Listed below are 17 films with (100) faces that contain arsenic with their density of states near the Fermi level, work function and surface energy. All values were calculated with PBE in CP2K 2026.2.

```json
[
  {"crystal": "LaIr2As2(100)", "crystal structure": "P4/nmm", "film": "8.7 Å", "DOS within 0.2 eV of the Fermi level (states/eV per atom)": 0.55, "work function (eV)": 4.01, "surface energy (J/m²)": 0.962},
  {"crystal": "BaYAs(100)", "crystal structure": "I4/mmm", "film": "4.5 Å", "DOS within 0.2 eV of the Fermi level (states/eV per atom)": 1.71, "work function (eV)": 2.25, "surface energy (J/m²)": 0.239},
  {"crystal": "NbSiAs(100)", "crystal structure": "P4/nmm", "film": "7.0 Å", "DOS within 0.2 eV of the Fermi level (states/eV per atom)": 0.57, "work function (eV)": 4.58, "surface energy (J/m²)": 1.862},
  {"crystal": "RbRuMoAs2(100)", "crystal structure": "I-4m2", "film": "7.8 Å", "DOS within 0.2 eV of the Fermi level (states/eV per atom)": 1.01, "work function (eV)": 3.76, "surface energy (J/m²)": 1.079},
  {"crystal": "CaNi2As2(100)", "crystal structure": "I4/mmm", "film": "8.2 Å", "DOS within 0.2 eV of the Fermi level (states/eV per atom)": 0.63, "work function (eV)": 3.91, "surface energy (J/m²)": 0.931},
  {"crystal": "TiAlPdAs(100)", "crystal structure": "Pmn2_1", "film": "9.0 Å", "DOS within 0.2 eV of the Fermi level (states/eV per atom)": 0.76, "work function (eV)": 4.16, "surface energy (J/m²)": 1.264},
  {"crystal": "TaSiAs(100)", "crystal structure": "P4/nmm", "film": "3.5 Å", "DOS within 0.2 eV of the Fermi level (states/eV per atom)": 0.51, "work function (eV)": 4.85, "surface energy (J/m²)": 1.514},
  {"crystal": "VAs(100)", "crystal structure": "Pnma", "film": "11.7 Å", "DOS within 0.2 eV of the Fermi level (states/eV per atom)": 0.81, "work function (eV)": 4.76, "surface energy (J/m²)": 2.173},
  {"crystal": "BaCuRuAs2(100)", "crystal structure": "I-4m2", "film": "6.2 Å", "DOS within 0.2 eV of the Fermi level (states/eV per atom)": 0.42, "work function (eV)": 3.19, "surface energy (J/m²)": 0.688},
  {"crystal": "CoPdAs(100)", "crystal structure": "Pnma", "film": "13.0 Å", "DOS within 0.2 eV of the Fermi level (states/eV per atom)": 0.67, "work function (eV)": 4.76, "surface energy (J/m²)": 1.349},
  {"crystal": "BaPd2As2(100)", "crystal structure": "I4/mmm", "film": "6.8 Å", "DOS within 0.2 eV of the Fermi level (states/eV per atom)": 0.58, "work function (eV)": 3.64, "surface energy (J/m²)": 0.680},
  {"crystal": "NiAs2(100)", "crystal structure": "Pnnm", "film": "7.0 Å", "DOS within 0.2 eV of the Fermi level (states/eV per atom)": 0.51, "work function (eV)": 4.78, "surface energy (J/m²)": 1.193},
  {"crystal": "LiCoAs(100)", "crystal structure": "P4/nmm", "film": "7.5 Å", "DOS within 0.2 eV of the Fermi level (states/eV per atom)": 0.58, "work function (eV)": 4.15, "surface energy (J/m²)": 1.114},
  {"crystal": "Ta2AsP(100)", "crystal structure": "Imm2", "film": "5.1 Å", "DOS within 0.2 eV of the Fermi level (states/eV per atom)": 0.64, "work function (eV)": 4.78, "surface energy (J/m²)": 2.434},
  {"crystal": "BaNiCuAs2(100)", "crystal structure": "I-4m2", "film": "6.3 Å", "DOS within 0.2 eV of the Fermi level (states/eV per atom)": 0.83, "work function (eV)": 3.58, "surface energy (J/m²)": 0.744},
  {"crystal": "NbVAsP(100)", "crystal structure": "Imm2", "film": "10.0 Å", "DOS within 0.2 eV of the Fermi level (states/eV per atom)": 0.81, "work function (eV)": 4.59, "surface energy (J/m²)": 2.318},
  {"crystal": "LaNi2As2(100)", "crystal structure": "P4/nmm", "film": "8.5 Å", "DOS within 0.2 eV of the Fermi level (states/eV per atom)": 0.72, "work function (eV)": 3.90, "surface energy (J/m²)": 0.965}
]
```

The surface energy is highest for Ta2AsP(100) (2.434 J/m²) and lowest for BaYAs(100) (0.239 J/m²). Where the work function is larger, the surface energy is mostly higher too. An exception is seen with NiAs2(100) and NbSiAs(100): NiAs2(100) has the larger work function (4.78 eV against 4.58 eV), yet its surface energy (1.193 J/m²) is lower than that of NbSiAs(100) (1.862 J/m²). The tendency is also broken by TaSiAs(100) and NbVAsP(100). Although a larger work function is found for TaSiAs(100) (4.85 eV, compared with 4.59 eV for NbVAsP(100)), its surface energy, 1.514 J/m², is lower than the 2.318 J/m² of NbVAsP(100). Similar values of work function, 4.76 eV for CoPdAs(100) and 4.78 eV for Ta2AsP(100), go here with clearly different surface energies: 1.349 J/m² and 2.434 J/m². The mean surface energy is 0.588 J/m² among the 4 crystals that contain barium and 1.474 J/m² among the others.